The table lists the formation energy, volume per atom and density of 16 crystals of space group Cmmm, calculated with PBEsol in Quantum ESPRESSO 7.5.

| crystal | formation energy (eV/atom) | volume per atom (Å³) | density (g/cm³) |
|---|---|---|---|
| NbMnO4 | -2.2749 | 11.128 | 5.269 |
| YSc5N6 | -2.0215 | 11.709 | 4.700 |
| Zr6CN5 | -1.8227 | 11.941 | 7.294 |
| YTlBr4 | -1.6417 | 37.594 | 4.512 |
| GaCuO2 | -1.1333 | 12.322 | 5.568 |
| Mg5ZnSe6 | -1.1096 | 19.921 | 4.590 |
| Mg3ZnSe4 | -1.0312 | 19.744 | 4.775 |
| Ca4ZnCdN4 | -0.7218 | 16.176 | 4.046 |
| Mn2AlB2 | -0.5296 | 8.837 | 5.956 |
| HfTi4Ta2VSi8 | -0.4807 | 14.706 | 7.110 |
| TaWSi4 | -0.4755 | 13.842 | 9.539 |
| Y2MgNiAg | -0.3560 | 21.511 | 5.692 |
| TaAlCu | -0.1182 | 14.642 | 10.262 |
| FeNi2Pt | -0.0880 | 11.991 | 12.751 |
| TiMo3 | -0.0711 | 15.338 | 9.086 |
| ZrRu3N4 | -0.0708 | 10.005 | 9.345 |

There is a tendency for the formation energy to be higher where the density is higher. A departure from this pattern appears for NbMnO4 and Ca4ZnCdN4. The density is higher for NbMnO4 (5.269 g/cm³) than for Ca4ZnCdN4 (4.046 g/cm³), yet the formation energy is lower for NbMnO4 (-2.2749 eV/atom) than for Ca4ZnCdN4 (-0.7218 eV/atom). Another counterexample is Zr6CN5. Although its density (7.294 g/cm³) is higher than that of Mg3ZnSe4 (4.775 g/cm³), its formation energy (-1.8227 eV/atom) is lower than that of Mg3ZnSe4 (-1.0312 eV/atom).